**Maximum zone-centre phonon frequency without LO shift and volume per atom of crystals that contain sulfur**

For 15 crystals that contain sulfur we have calculated the maximum zone-centre phonon frequency without LO shift and volume per atom with Stillinger-Weber, and the runs were done in LAMMPS. The results are tabulated below. The column of mean atomic mass comes from the chemical formula, not from the calculations. Whether every crystal here can actually be made is not something these calculations tell us. Some are known only on paper.

| crystal | mean atomic mass (u) | max. phonon at Γ, no LO shift (cm⁻¹) | volume per atom (Å³) |
|---|---|---|---|
| Zn2SeS (P6_3mc) | 60.4 | 445.62 | 21.4 |
| CdS (zinc blende) | 72.2 | 383.00 | 24.8 |
| Zn5Te2SeS2 (Imm2) | 72.5 | 436.80 | 23.9 |
| ZnCdHgS3 (P3m1) | 79.1 | 444.09 | 23.1 |
| Zn3Hg2SeS4 (R3m) | 80.5 | 450.41 | 22.4 |
| Zn3Te2S (I-4m2) | 80.6 | 413.94 | 25.5 |
| Cd6TeSe2S3 (P3m1) | 88.0 | 364.21 | 27.1 |
| Zn3Cd3Te4S2 (Pm) | 92.3 | 401.86 | 27.9 |
| Cd3TeSeS (Imm2) | 96.0 | 363.34 | 28.6 |
| Cd4Hg2Se3S3 (P3m1) | 98.7 | 368.10 | 26.3 |
| Zn2Hg2Se3S (Pm) | 100.1 | 404.95 | 24.6 |
| Hg7Se2S5 (I-4m2) | 123.0 | 345.96 | 25.9 |
| Hg4TeSeS2 (P3m1) | 134.1 | 334.77 | 27.7 |
| Hg4TeSe2S (Pm) | 140.0 | 325.07 | 28.6 |
| Hg5Te2Se2S (Imm2) | 144.8 | 329.91 | 29.6 |

Taken across the table, the crystals with the higher maximum zone-centre phonon frequency without LO shift mostly show the smaller volume per atom. Zn3Cd3Te4S2 goes against this: its maximum zone-centre phonon frequency without LO shift is higher than that of Hg7Se2S5 (401.86 cm⁻¹ against 345.96 cm⁻¹), yet its volume per atom is larger (27.9 Å³ against 25.9 Å³). Another pair that goes against the trend is Cd3TeSeS and Hg4TeSeS2. The maximum zone-centre phonon frequency without LO shift of Cd3TeSeS is higher (363.34 cm⁻¹ vs 334.77 cm⁻¹), but its volume per atom of 28.6 Å³ is larger than the 27.7 Å³ of Hg4TeSeS2.